Calculations with SCAN in VASP 6.6.1 gave the band gaps of 6 crystals of space group Fd-3m that contain oxygen, which are collected in the table below. These calculations were based on structures that had earlier been relaxed with PBE. The mean atomic mass was determined from the chemical formula and not from the calculations.

| crystal | mean atomic mass (u) | band gap (eV) |
|---|---|---|
| Pb2Sb2O7 | 69.99 | 0.00 |
| AlTlO2 | 65.84 | 2.41 |
| RbAlO2 | 36.11 | 4.01 |
| KAlO2 | 24.52 | 3.50 |
| Co3O4 | 34.40 | 0.00 |
| CsAlO2 | 47.97 | 5.04 |

Across these crystals, the mean atomic mass varied without any evident pattern with respect to the band gap. The band gap increased steadily along the series KAlO2 3.50 eV, RbAlO2 4.01 eV, CsAlO2 5.04 eV, in which a single element was replaced by the one below it in the same group.